A table of formation energy and band gap for crystals of space group P-42m

We used GPAW 26.7.0 with PBEsol to calculate the formation energy and band gap of 15 crystals of space group P-42m, and the table summarizes what came out.

| crystal | formation energy (eV/atom) | band gap (eV) |
|---|---|---|
| Ga5CuTe8 | -0.2730 | 0.186 |
| SrLiAlIn2P4 | -0.4555 | 0.643 |
| Ga2Au4Sn4BiSb | -0.1100 | 0.000 |
| Mg2CdCu3As4 | -0.0491 | 0.000 |
| Mg3Cd3P4 | -0.1681 | 0.409 |
| ZrHf2TiO8 | -3.4229 | 3.386 |
| TaNbCu6S8 | -0.6312 | 1.726 |
| Zn5CdP4 | 0.0480 | 0.000 |
| Y2TiAlN4 | -1.3392 | 0.000 |
| Zn5CdSb4 | 0.1778 | 0.000 |
| Mn3CuF8 | -1.9526 | 0.000 |
| Ag2AuAsS4 | 0.0054 | 0.000 |
| Si5Sn2Pb | 0.2132 | 0.000 |
| Zr3HfO8 | -3.5277 | 4.122 |
| TaCu2AgSe4 | -0.4494 | 1.434 |

The formation energy is highest for Si5Sn2Pb (0.2132 eV/atom) and lowest for Zr3HfO8 (-3.5277 eV/atom). On the whole, crystals with a higher formation energy tend to have a smaller band gap, although the trend is not without exceptions. A counterexample is Mg3Cd3P4, whose formation energy (-0.1681 eV/atom) is higher than that of Mn3CuF8 (-1.9526 eV/atom) but whose band gap (0.409 eV) is larger than the value for Mn3CuF8 (0.000 eV). For the 4 crystals that contain cadmium, the mean formation energy comes to 0.0022 eV/atom, and for the rest it comes to -1.0857 eV/atom.

As is usual for PBEsol, the calculated band gaps are likely smaller than measured ones.